Net spin moments per atom of crystals of space group P3m1 that contain sulfur

These are calculated values, not measured ones: net spin moments per atom for 9 crystals of space group P3m1 that contain sulfur, computed with PBE using CP2K 2026.2. Before these calculations, the structures had been relaxed with rVV10. The mean atomic mass follows from the formula alone and was not computed.

```
crystal     net moment per atom (μB)  mean atomic mass (u)
Ti2MnSe2S4                      0.33                    49
VWTe3S                          0.16                   108
VMoTe3S                         0.16                    94
VMoSe3S                         0.16                    69
Ti2VSe2S4                       0.12                    48
ReMoSe3S                        0.08                    92
Re2TeS3                         0.07                    99
Re2TeSeS2                       0.05                   107
Ti2CrSe2S4                      0.00                    48
```

- For this set, knowing the mean atomic mass tells you little about the net spin moment per atom.
- Ti2CrSe2S4 sits at the low end with a net spin moment per atom of 0.00 μB, and Ti2MnSe2S4 at the high end with 0.33 μB.
- The 3 crystals that contain rhenium have a mean net spin moment per atom of 0.07 μB, against 0.15 μB for the rest.